For 10 crystals that contain barium, the Young's modulus and transverse speed of sound were calculated with PBEsol using the unnamed code, and the results are collected in the table below. Note the mean atomic mass column: it comes straight from the formula rather than from the calculations.

| crystal | mean atomic mass (u) | Young's modulus (GPa) | transverse speed of sound (km/s) |
|---|---|---|---|
| BaTiO3 (cubic perovskite) | 47 | 288 | 4.3 |
| Ba2TiSnO6 (Fm-3m) | 54 | 257 | 3.9 |
| Ba2NbGaO6 (P4/mmm) | 53 | 247 | 3.8 |
| BaSnO3 (cubic perovskite) | 61 | 239 | 3.7 |
| BaSrTi2O6 (R3m) | 42 | 166 | 3.4 |
| Ba2ZrTiS6 (Fm-3m) | 61 | 104 | 3.0 |
| Ba2CeRuO6 (Fm-3m) | 61 | 167 | 3.0 |
| Ba2ZrTiSe6 (Fm-3m) | 89 | 78 | 2.3 |
| BaTiSe3 (cubic perovskite) | 84 | 76 | 2.3 |
| Ba3InO (Pm-3m) | 109 | 45 | 1.8 |

There is a general tendency for the transverse speed of sound to rise with the Young's modulus: a higher Young's modulus mostly goes with a higher transverse speed of sound. The trend does not hold everywhere. Compare Ba2CeRuO6 and BaSrTi2O6, with a Young's modulus of 167 GPa and 166 GPa respectively. Although Ba2CeRuO6 has the higher Young's modulus, its transverse speed of sound of 3.0 km/s is lower than the 3.4 km/s found for BaSrTi2O6. The transverse speed of sound ranges from 1.8 km/s for Ba3InO to 4.3 km/s for BaTiO3.